Here are calculated values for 6 crystals of space group I4/m, covering density, minimum optical phonon frequency, effective hole mass and maximum zone-centre phonon frequency without LO shift, obtained with PBE using the unnamed plane-wave code.

| crystal | density (g/cm³) | min. optical phonon at Γ (cm⁻¹) | hole mass (mₑ) | max. phonon at Γ, no LO shift (cm⁻¹) |
|---|---|---|---|---|
| TaSn2SbO6 | 7.206 | -185.6 | 0.4 | 730.23 |
| MgCd2WO6 | 7.366 | -168.0 | 3.7 | 838.54 |
| Sr2TaSbO6 | 6.477 | -126.8 | 0.4 | 737.20 |
| ZrTiPb2O6 | 8.030 | -90.8 | 0.7 | 760.65 |
| In2Te5 | 5.573 | 41.1 | 0.5 | 179.66 |
| B2Te5 | 5.581 | 77.8 | 0.3 | 619.27 |

Looking at the density, the extremes are ZrTiPb2O6 at 8.030 g/cm³ and In2Te5 at 5.573 g/cm³. There is a general tendency for the maximum zone-centre phonon frequency without LO shift to be higher where the density is higher, with some exceptions. This does not hold for TaSn2SbO6 and Sr2TaSbO6: the density of TaSn2SbO6 is higher (7.206 g/cm³ compared with 6.477 g/cm³), but its maximum zone-centre phonon frequency without LO shift is lower, 730.23 cm⁻¹ against 737.20 cm⁻¹. In2Te5 and B2Te5 are close in density (5.573 g/cm³ compared with 5.581 g/cm³) while their maximum zone-centre phonon frequency without LO shift values, 179.66 cm⁻¹ and 619.27 cm⁻¹, are well apart. As for the phonon table, the negative frequencies are imaginary ones written with a minus sign. Their presence means this form of the structure is not stable.